### Young's modulus and volume per atom for a set of crystals of space group Fmm2 that contain arsenic

The Young's modulus and volume per atom of 16 crystals of space group Fmm2 that contain arsenic were calculated with UPET 0.3.1 at the PET-OMat-S level and are collected in the table.

```
crystal         Young's modulus (GPa)  volume per atom (Å³)
Ga4In4Sb5AsP2                   64.44                 29.78
Al2Ga2Sb3As                     76.48                 28.43
Al2GaInSb2As2                   72.81                 28.18
In2CdSnAs2P2                    69.56                 27.94
Li2Ag2Sn2Sb3As                  36.01                 27.17
Al6Ag2As3PTe4                   55.60                 26.86
Al3GaSb2As2                     81.84                 26.80
Ga4In4SbAs5P2                   75.95                 26.60
Al6Ag2AsP3Te4                   61.34                 26.05
Al2Ga2BiAs3                     84.92                 25.84
Li2Ag2Sn2SbAs3                  45.47                 24.87
Al2Ga2AsP3                     114.16                 21.52
GaIn3As2N2                      86.92                 20.76
Ga3InAs2N2                     107.38                 18.28
In8AsN7                        122.07                 17.40
AlB3As2P2                      211.54                 14.99
```

In most cases a crystal with a higher Young's modulus has a smaller volume per atom. Not every pair fits. Al2Ga2Sb3As has a Young's modulus of 76.48 GPa and Li2Ag2Sn2SbAs3 one of 45.47 GPa, yet the volume per atom of Al2Ga2Sb3As (28.43 Å³) is larger than that of Li2Ag2Sn2SbAs3 (24.87 Å³).